# Density of states near the Fermi level and surface energy across films with (100) faces

Each row is one of 6 films with (100) faces, with its calculated density of states near the Fermi level and surface energy. The method was PBE, and the program was Quantum ESPRESSO.

```
crystal         crystal structure   film  DOS within 0.2 eV of the Fermi level (states/eV per atom)  surface energy (J/m²)
In2Au(100)                 P4/nmm  3.5 Å                                                       0.41                    0.4
SrPd2As2(100)              I4/mmm  8.9 Å                                                       0.42                    0.7
LaPt2SiGe(100)             P4/nmm  8.7 Å                                                       0.37                    1.1
MnP(100)                     Pnma  7.8 Å                                                       0.69                    2.4
ScNbB2(100)                Pmn2_1  6.3 Å                                                       0.46                    2.5
TaV(100)                     Cmmm  6.4 Å                                                       1.62                    2.6
```

No crystal in the table exceeds TaV(100) in surface energy, at 2.6 J/m². None falls below In2Au(100), at 0.4 J/m². Density of states near the Fermi level and surface energy go together, as a rule. A higher density of states near the Fermi level mostly comes with a higher surface energy. In2Au(100) breaks the tendency. With 0.41 states/eV per atom, its density of states near the Fermi level is higher than the 0.37 states/eV per atom of LaPt2SiGe(100). Its surface energy of 0.4 J/m² is lower than the 1.1 J/m² of LaPt2SiGe(100).